Crystals that contain oxygen: band gaps

The table lists the band gaps of 10 crystals that contain oxygen, calculated with r2SCAN in VASP. All crystal structures were relaxed beforehand with PBE. The mean atomic mass is not a calculated result but follows directly from the chemical formula.

```
crystal             band gap (eV)  mean atomic mass (u)
Sr2NbBiO6 (P4/mmm)           0.00                 57.31
FeH4Cl2O2 (C2/m)             0.00                 18.09
Si2Sb2O (I4/mmm)             0.00                 63.14
SrCaRu2O6 (I-42m)            0.00                 42.58
KLi2AuO2 (Imm2)              0.89                 46.99
V2FeAuO7 (C2)                0.96                 42.43
LaNbO4 (P-4m2)               1.72                 49.30
Cs2BiSbO4 (C2)               2.60                 82.57
ScAl2GaO6 (R3)               4.89                 26.46
Mg2ZrSiO6 (R3)               5.23                 26.39
```

No clear relation between the mean atomic mass and the band gap is apparent in this table.